The table lists mean nearest-neighbour distance, band gap and interlayer binding energy for 17 sheets that contain selenium, calculated with LDA in GPAW.

| crystal | form | mean nearest-neighbour distance (Å) | band gap (eV) | binding energy of the two layers (J/m²) |
|---|---|---|---|---|
| In2SeS | turned 180°, S over Se | 2.5522 | 1.33 | 0.07 |
| Ga2SeS | turned 180°, S over Ga | 2.3836 | 1.69 | 0.14 |
| GaSe | turned 180°, Se over Se | 2.4284 | 1.76 | 0.07 |
| WTeSe | parallel, Se over Te | 2.5725 | 0.91 | 0.09 |
| MoSe2 | turned 180°, Se over Se | 2.4983 | 1.45 | 0.09 |
| WSe2 | turned 180°, Se over Se | 2.5062 | 1.51 | 0.09 |
| GaInSe2 | turned 180°, Se over Se | 2.5273 | 1.29 | 0.07 |
| HfSeS | parallel, S over Hf | 2.5514 | 0.36 | 0.15 |
| WSeS | turned 180°, S over Se | 2.4262 | 1.16 | 0.09 |
| GeSe | turned 180°, Ge over a hollow | 2.5189 | 0.72 | 0.22 |
| GeSb2Se4 | turned 180°, Se over a deeper Se | 2.7392 | 0.00 | 0.26 |
| InSe | turned 180°, Se over a hollow | 2.6136 | 0.98 | 0.17 |
| GeSeS | turned 180°, S over S | 2.4508 | 0.00 | 0.20 |
| TiSe2 | turned 180°, Se over Ti | 2.5121 | 0.00 | 0.25 |
| BiAsTeSe2 | parallel, Te over Se | 2.7979 | 0.37 | 0.13 |
| Bi2Te2Se | parallel, Te over Se | 3.0176 | 0.38 | 0.29 |
| Sb2TeSe2 | turned 180°, Se over Se | 2.8731 | 0.28 | 0.26 |

A higher interlayer binding energy generally goes with a smaller band gap, though not in every case. An exception: Bi2Te2Se has a higher interlayer binding energy than GeSeS (0.29 J/m², 0.20 J/m²), while its band gap of 0.38 eV is larger than the 0.00 eV of GeSeS. Mean interlayer binding energy: 0.23 J/m² for the 3 crystals that contain germanium, 0.14 J/m² for the rest.